I ran MACE-MPA-0 calculations in MACE 0.3.16 for 6 crystals of space group P-6m2, and the table below gives the shear modulus, minimum optical phonon frequency and Poisson's ratio that came out of them. I included the mean atomic mass, though it comes from the formula alone and not from the calculations.

```
crystal,mean atomic mass (u),shear modulus (GPa),min. optical phonon at Γ (cm⁻¹),Poisson's ratio
Au2PtIr,195,41.79,19,0.400
RbPb2AsBr2,122,10.89,32,0.301
NiRu5,94,172.98,82,0.261
Cu6PtRh,85,47.53,72,0.359
Cr3Fe3Sn2,70,52.66,84,0.292
AlGaIn2S6,52,30.60,-84,0.334
```

The shear modulus follows the minimum optical phonon frequency fairly well, in the sense that crystals whose minimum optical phonon frequency is higher mostly have a higher shear modulus too. Not every pair fits, though. RbPb2AsBr2 has a minimum optical phonon frequency of 32 cm⁻¹ and Au2PtIr one of 19 cm⁻¹, so RbPb2AsBr2 is the one with the higher minimum optical phonon frequency, and still its shear modulus of 10.89 GPa is lower than the 41.79 GPa of Au2PtIr. The highest minimum optical phonon frequency belongs to Cr3Fe3Sn2 and the lowest minimum optical phonon frequency belongs to AlGaIn2S6, with values of 84 cm⁻¹ and −84 cm⁻¹. When you go through the phonon frequencies in the table, keep in mind that a negative number marks an imaginary mode, which means this form of the structure is not stable.